Computed distance to the site's neighbours, density of states near the Fermi level and change in volume per atom of point defects in crystals that contain molybdenum

We look at 18 point defects in crystals that contain molybdenum in this table. The distance to the site's neighbours, density of states near the Fermi level and change in volume per atom were calculated with PBEsol, using VASP 6.6.1.

| crystal | crystal structure | defect | mean distance to neighbours (Å) | DOS within 0.4 eV of the Fermi level (states/eV per atom) | change in volume (%) |
|---|---|---|---|---|---|
| NiMoSi | half-Heusler | 12.5% Ga | 2.460 | 1.1 | 0.513 |
| NiMo | P4/mmm | 6.25% W, +1.6% biaxial strain in the (001) plane | 2.631 | 1.0 | -0.035 |
| NbMo2 | CdI2 type | 11.1% Sn, +2.4% biaxial strain in the (0001) plane | 2.827 | 0.6 | 0.556 |
| W7Mo | P-4m2 | 14.3% Zr | 2.958 | 0.6 | 3.171 |
| Mo5Si3 | I4/mcm | 8.33% In | 2.668 | 0.6 | 2.105 |
| GaMo2C | P6_3/mmc | 12.5% Sn, +1.2% biaxial strain in the (0001) plane | 2.943 | 0.6 | 1.085 |
| WMo2 | CdI2 type | 25% Nb, +1.2% biaxial strain in the (0001) plane | 2.748 | 0.6 | 0.500 |
| Ti2MoCN2 | P-6m2 | S-doped, cell of 24 atoms | 2.307 | 0.6 | 4.037 |
| MoSiC2 | P-4m2 | 25% Cr | 1.992 | 0.6 | -1.578 |
| W5Mo3 | C2/m | 16.7% Re | 2.720 | 0.6 | -0.357 |
| WMo3 | P4/mmm | 25% Nb, +1.5% biaxial strain in the (001) plane | 2.751 | 0.6 | 0.360 |
| W2MoN3 | P-62c | Sn-doped, cell of 36 atoms | 2.393 | 0.5 | 2.662 |
| NbMoGe4 | Pmc2_1 | 12.5% Sn | 2.903 | 0.4 | 3.392 |
| WMo3N4 | P-6m2 | B-doped, cell of 32 atoms | 2.181 | 0.4 | 0.621 |
| Al5CuWMo | P4/mmm | Co-doped, cell of 32 atoms | 2.735 | 0.2 | -0.912 |
| W3MoSi8 | P2/m | 12.5% As | 2.652 | 0.2 | 2.001 |
| Al10WMo | P312 | Si-doped, cell of 36 atoms | 2.770 | 0.2 | -0.503 |
| Mo4SiGe7 | Pm | 7.14% Al | 2.605 | 0.2 | 0.001 |

The change in volume per atom spans a range from -1.578 % for MoSiC2 with 25% Cr to 4.037 % for S-doped Ti2MoCN2. Sort the crystals by the change in volume per atom, and the distance to the site's neighbours shows no clear pattern. The 3 crystals that contain nitrogen have a mean change in volume per atom of 2.440 %. For the others the mean is 0.687 %.